Calculated maximum atomic spin moment and Fermi velocity of crystals of two elements

Listed are 14 crystals of two elements with their maximum atomic spin moment and Fermi velocity, as calculated with LDA in CP2K. The crystal structures were relaxed beforehand with PBEsol.

```
crystal,max. spin moment of an atom (μB),mean Fermi velocity (×10⁵ m/s)
MnTe (NiAs type),4.172,3.3
MnNi3 (Cu3Au type),3.299,2.6
Fe3Sn (Fm-3m),2.657,3.4
Fe3Si (Fm-3m),2.632,2.9
Fe2Co (Fmmm),2.553,4.1
FeCo (Cmme),2.537,2.8
GaFe3 (Fm-3m),2.465,2.6
AlFe3 (Fm-3m),2.433,2.6
AlFe3 (Cu3Au type),2.350,3.1
MnFe (Cmme),2.312,2.4
CoAg (NiAs type),1.721,3.0
NiCu (CsCl type),0.174,2.1
NiCu (WC type),0.066,3.4
NiCu (R-3m),0.000,3.6
```

The Fermi velocity ranges from 2.1 ×10⁵ m/s for NiCu (CsCl type) to 4.1 ×10⁵ m/s for Fe2Co. Fermi velocity and maximum atomic spin moment are not clearly related in these crystals.